This table contains 12 films with (100) faces that contain oxygen. For each, the mean nearest-neighbour distance and band gap were calculated with PBEsol in GPAW.

| crystal | crystal structure | film | mean nearest-neighbour distance (Å) | band gap (eV) |
|---|---|---|---|---|
| SiO2(100) | P4_12_12 | 10.0 Å | 1.5951 | 2.298 |
| HfSO(100) | – | 7 Å, S at the surface | 2.1729 | 0.000 |
| HfGeO4(100) | Cmmm | 9.7 Å | 1.9112 | 0.641 |
| HfSiO4(100) | P-42_1m | 4.5 Å | 1.7007 | 4.835 |
| Sr2HfTiO6(100) | I4/m | 11.2 Å | 2.0461 | 3.054 |
| YNbO4(100) | P2_1 | 5.1 Å | 1.9633 | 2.775 |
| Bi2SeO2(100) | I4/mmm | 5.8 Å | 2.3866 | 0.000 |
| AlInO3(100) | C2/m | 6.3 Å | 1.8605 | 2.599 |
| CrO2(100) | P4_2/mnm | 6.6 Å | 1.8223 | 0.000 |
| RuWO4(100) | Cmmm | 6.8 Å | 1.8860 | 0.000 |
| ZrO2(100) | P4_2/nmc | 8.9 Å | 2.0472 | 3.028 |
| CaCO(100) | – | 9 Å, C at the surface | 1.6453 | 0.000 |

The band gap and the mean nearest-neighbour distance appear unrelated in these data.